## Calculated density of states near the Fermi level and defect formation energy of iron vacancies

Below are the density of states near the Fermi level and defect formation energy of 13 iron vacancies. All values come from PBEsol calculations run in GPAW 26.7.0.

```json
[
  {"crystal": "FeGe", "crystal structure": "P2_13", "defect": "Fe vacancy, cell of 31 atoms", "DOS within 0.4 eV of the Fermi level (states/eV per atom)": 0.813, "defect formation energy (eV)": 0.56},
  {"crystal": "NbFeB", "crystal structure": "P-62m", "defect": "Fe vacancy, cell of 26 atoms", "DOS within 0.4 eV of the Fermi level (states/eV per atom)": 0.577, "defect formation energy (eV)": 2.42},
  {"crystal": "ScHfFe4", "crystal structure": "F-43m", "defect": "Fe vacancy, cell of 23 atoms", "DOS within 0.4 eV of the Fermi level (states/eV per atom)": 0.976, "defect formation energy (eV)": 2.94},
  {"crystal": "Fe3Pt", "crystal structure": "Cu3Au type", "defect": "Fe vacancy (site 1 of 2), cell of 31 atoms", "DOS within 0.4 eV of the Fermi level (states/eV per atom)": 1.138, "defect formation energy (eV)": 1.57},
  {"crystal": "FeNiB2", "crystal structure": "P2_1/m", "defect": "Fe vacancy, cell of 31 atoms", "DOS within 0.4 eV of the Fermi level (states/eV per atom)": 0.461, "defect formation energy (eV)": 2.22},
  {"crystal": "LaFe4P12", "crystal structure": "Im-3", "defect": "Fe vacancy, cell of 33 atoms", "DOS within 0.4 eV of the Fermi level (states/eV per atom)": 0.221, "defect formation energy (eV)": 4.11},
  {"crystal": "NaFeAs", "crystal structure": "P4/nmm", "defect": "Fe vacancy, cell of 23 atoms", "DOS within 0.4 eV of the Fermi level (states/eV per atom)": 0.615, "defect formation energy (eV)": 0.74},
  {"crystal": "Zr2Fe", "crystal structure": "I4/mcm", "defect": "Fe vacancy, cell of 23 atoms", "DOS within 0.4 eV of the Fermi level (states/eV per atom)": 1.178, "defect formation energy (eV)": 1.77},
  {"crystal": "KFe2As2", "crystal structure": "I4/mmm", "defect": "Fe vacancy, cell of 24 atoms", "DOS within 0.4 eV of the Fermi level (states/eV per atom)": 0.708, "defect formation energy (eV)": 0.97},
  {"crystal": "TiFe", "crystal structure": "CsCl type", "defect": "Fe vacancy, cell of 31 atoms", "DOS within 0.4 eV of the Fermi level (states/eV per atom)": 0.426, "defect formation energy (eV)": 0.88},
  {"crystal": "FeCo6Pt", "crystal structure": "P4/mmm", "defect": "Fe vacancy, cell of 31 atoms", "DOS within 0.4 eV of the Fermi level (states/eV per atom)": 1.221, "defect formation energy (eV)": 2.13},
  {"crystal": "Fe3CoB4", "crystal structure": "Amm2", "defect": "Fe vacancy (site 1 of 2), cell of 23 atoms", "DOS within 0.4 eV of the Fermi level (states/eV per atom)": 0.670, "defect formation energy (eV)": 1.78},
  {"crystal": "LiFeAs", "crystal structure": "P4/nmm", "defect": "Fe vacancy, cell of 23 atoms", "DOS within 0.4 eV of the Fermi level (states/eV per atom)": 0.617, "defect formation energy (eV)": 0.89}
]
```

Within this table, the defect formation energy does not follow the density of states near the Fermi level in any clear way.